### Table of formation energy, maximum zone-centre phonon frequency without LO shift and minimum optical phonon frequency for crystals that contain silicon

PBE calculations in Quantum ESPRESSO supply the formation energy, maximum zone-centre phonon frequency without LO shift and minimum optical phonon frequency for the 6 crystals that contain silicon of this table.

| crystal | structure | formation energy (eV/atom) | max. phonon at Γ, no LO shift (cm⁻¹) | min. optical phonon at Γ (cm⁻¹) |
|---|---|---|---|---|
| ZrPtSi | half-Heusler | −1.029 | 254 | 204.6 |
| AlCuSiSe4 | I-4 | −0.532 | 399 | 72.5 |
| SrSi2 | CdI2 type | −0.365 | 402 | 146.6 |
| Si7Ge | P-43m | 0.011 | 491 | 118.5 |
| SiO2 | I4_1/amd | −2.556 | 895 | 332.3 |
| Zn3Si2GeN6 | P31m | −0.303 | 953 | 139.2 |

Si7Ge has the highest formation energy in the table (0.011 eV/atom). The lowest belongs to SiO2 (−2.556 eV/atom). As a rule, the minimum optical phonon frequency is lower where the formation energy is higher, with some exceptions. One exception is Zn3Si2GeN6. It has a higher formation energy than AlCuSiSe4, −0.303 eV/atom against −0.532 eV/atom, but a higher minimum optical phonon frequency, 139.2 cm⁻¹ against 72.5 cm⁻¹.